## Crystals of space group P-6m2 that contain nitrogen: c-axis product of resistivity and mean free path and density

The c-axis product of resistivity and mean free path and density given here for 8 crystals of space group P-6m2 that contain nitrogen are computed values. They come from PBEsol calculations carried out with Quantum ESPRESSO.

| crystal | c-axis product of resistivity and mean free path (×10⁻¹⁶ Ω m²) | density (g/cm³) |
|---|---|---|
| Ti2CN | 7.4 | 4.467 |
| TiMoN2 | 58.7 | 7.394 |
| Nb2VN3 | 94.9 | 7.761 |
| Nb2WCN2 | 144.0 | 10.682 |
| TiWN2 | 73.9 | 11.075 |
| Hf2TaN3 | 20.7 | 14.219 |
| TaWN2 | 8.5 | 15.776 |
| TaW2N3 | 10.2 | 15.943 |

The density of TaW2N3 is the highest in this set, at 15.943 g/cm³. At the other end, Ti2CN has a density of 4.467 g/cm³. The data give no sign of a systematic connection between density and c-axis product of resistivity and mean free path. 3 crystals in the table contain tantalum. Their mean density is 15.313 g/cm³. The remaining crystals average 8.276 g/cm³.